This table records the calculated volume per atom, density, refractive index at 589 nm and band gap for 6 crystals of two elements. All calculations were done with TPSS in VASP 6.6.1.

| crystal | structure | volume per atom (Å³) | density (g/cm³) | refractive index at 589 nm | band gap (eV) |
|---|---|---|---|---|---|
| AlN | wurtzite | 10.532 | 3.2 | 2.19 | 4.1 |
| Ta2O5 | C2/m | 18.641 | 5.6 | 2.06 | 3.3 |
| Ga2S3 | Cc | 22.486 | 3.5 | 2.75 | 2.0 |
| AlAs | wurtzite | 23.246 | 3.6 | 3.48 | 1.9 |
| In2S3 | Cc | 27.597 | 3.9 | 2.79 | 1.8 |
| Ni3Pt | Cu3Au type | 11.869 | 13.0 | 2.39 | 0.0 |

A larger volume per atom tended to go with a higher refractive index at 589 nm in this set. The tendency did not hold for Ta2O5 and AlN. Although the volume per atom of Ta2O5 was larger (18.641 Å³, compared with 10.532 Å³), its refractive index at 589 nm came out lower (2.06, compared with 2.19). The refractive index at 589 nm ranged from 2.06 for Ta2O5 to 3.48 for AlAs, so these two crystals had the lowest and the highest refractive index at 589 nm in the set.